# Table of net spin moment per atom and density of states near the Fermi level, films that contain cobalt

For 15 films that contain cobalt, net spin moment per atom and density of states near the Fermi level were calculated with LDA, using SIESTA 5.4.2. The results are tabulated below.

| crystal | crystal structure | film | net moment per atom (μB) | DOS within 0.2 eV of the Fermi level (states/eV per atom) |
|---|---|---|---|---|
| CoCu(11-20) | WC type | 7.4 Å | 0.8 | 1.1 |
| Co3Se4(001) | C2/m | 15.8 Å | 0.0 | 0.9 |
| CoNi2Pd3(100) | C2/m | 19.2 Å | 0.7 | 1.3 |
| Co3Pd2(0001) | – | 10 Å, Pd at the surface | 1.1 | 1.1 |
| Co2Cu5(0001) | – | 14 Å, Co at the surface | 0.5 | 0.8 |
| Fe4Co(001) | I4/mmm | 21.1 Å | 2.3 | 1.1 |
| FeCoNi(010) | Imm2 | 3.5 Å | 1.7 | 1.6 |
| MnCoNi2(110) | Pmmm | 5.9 Å | 1.4 | 1.5 |
| Ga6Co4Cu5(110) | – | 10 Å, Co at the surface | 0.4 | 0.9 |
| Fe2CoNi2Rh(100) | – | 12 Å, Rh at the surface | 1.0 | 1.4 |
| Co3Cu2(0001) | – | 10 Å, Cu at the surface | 0.9 | 0.9 |
| CoNi(11-20) | WC type | 3.7 Å | 1.2 | 1.7 |
| CdCoIrSi(110) | P4mm | 8.0 Å | 0.1 | 0.8 |
| Co3Ni2(0001) | – | 10 Å, Ni at the surface | 1.2 | 1.2 |
| Fe2CoNi2Pt(100) | – | 12 Å, Pt at the surface | 1.2 | 1.2 |

A higher density of states near the Fermi level generally goes with a larger net spin moment per atom, though not in every case. The tendency does not hold for Fe2CoNi2Rh(100) and Fe4Co(001). Despite a higher density of states near the Fermi level (1.4 states/eV per atom against 1.1 states/eV per atom), Fe2CoNi2Rh(100) has a smaller net spin moment per atom, 1.0 μB against 2.3 μB.